Here I collect 12 crystals of space group Amm2 and give their density and mean nearest-neighbour distance, each calculated with PET-OMAD-S using UPET.

<table>
<tr><th>crystal</th><th>density (g/cm³)</th><th>mean nearest-neighbour distance (Å)</th></tr>
<tr><td>CsRbCu2S4</td><td>3.032</td><td>2.481</td></tr>
<tr><td>Al4Sb3As</td><td>4.137</td><td>2.571</td></tr>
<tr><td>MoSiO5</td><td>4.283</td><td>1.804</td></tr>
<tr><td>Ga4P3N</td><td>4.527</td><td>2.162</td></tr>
<tr><td>Al2In2SbAs3</td><td>4.856</td><td>2.543</td></tr>
<tr><td>Nb3Cu2TeS6</td><td>5.500</td><td>2.368</td></tr>
<tr><td>Ga4Sb3As</td><td>5.528</td><td>2.556</td></tr>
<tr><td>ZrTiGe2</td><td>6.891</td><td>2.647</td></tr>
<tr><td>ZrWSi3Ge</td><td>7.954</td><td>2.698</td></tr>
<tr><td>HfTaSi4</td><td>8.582</td><td>2.536</td></tr>
<tr><td>Au2BrCl</td><td>10.169</td><td>2.743</td></tr>
<tr><td>AgAu2Pt3</td><td>18.945</td><td>2.762</td></tr>
</table>

On the whole, the mean nearest-neighbour distance is larger where the density is higher, though not in every case. Nb3Cu2TeS6 and Al4Sb3As go against this: with 5.500 g/cm³ against 4.137 g/cm³, Nb3Cu2TeS6 has the higher density, while its mean nearest-neighbour distance (2.368 Å) is smaller than that of Al4Sb3As (2.571 Å).

Not all of these crystals are known to be makeable, and calculations of this kind cannot settle that. Some exist only on paper.